## Computed maximum gap near the Fermi level and maximum atomic spin moment for a set of point defects in crystals that contain caesium

The maximum gap near the Fermi level and maximum atomic spin moment given below for 6 point defects in crystals that contain caesium were obtained from PBE+D3(BJ) calculations performed with CP2K 2026.2. The atomic positions and cell parameters used were those obtained from a previous PBEsol relaxation.

```
crystal     crystal structure                            defect  max. gap near the Fermi level (eV)  max. spin moment of an atom (μB)
Cs2SiAs2                 Ibam                            25% Sn                                0.38                             0.663
CsAgO                  I4/mmm                          8.33% Pb                                1.12                             0.703
CsICl2                   R-3m        Te-doped, cell of 32 atoms                                1.22                             0.778
Cs2NaAlCl6              Fm-3m  H interstitial, cell of 31 atoms                                1.74                             0.337
Cs2SnBr6                Fm-3m                          16.7% Se                                1.98                             0.847
CsCl                rock salt  H interstitial, cell of 33 atoms                                2.75                             0.911
```

As a rule, though not in every case, the maximum gap near the Fermi level is larger for crystals whose maximum atomic spin moment is larger. The trend does not hold for CsAgO with 8.33% Pb and the H interstitial in Cs2NaAlCl6. The maximum atomic spin moment is larger for CsAgO with 8.33% Pb (0.703 μB) than for the H interstitial in Cs2NaAlCl6 (0.337 μB), but the maximum gap near the Fermi level of CsAgO with 8.33% Pb, 1.12 eV, is smaller than the 1.74 eV of the H interstitial in Cs2NaAlCl6. The maximum gap near the Fermi level ranges from 0.38 eV for Cs2SiAs2 with 25% Sn to 2.75 eV for the H interstitial in CsCl.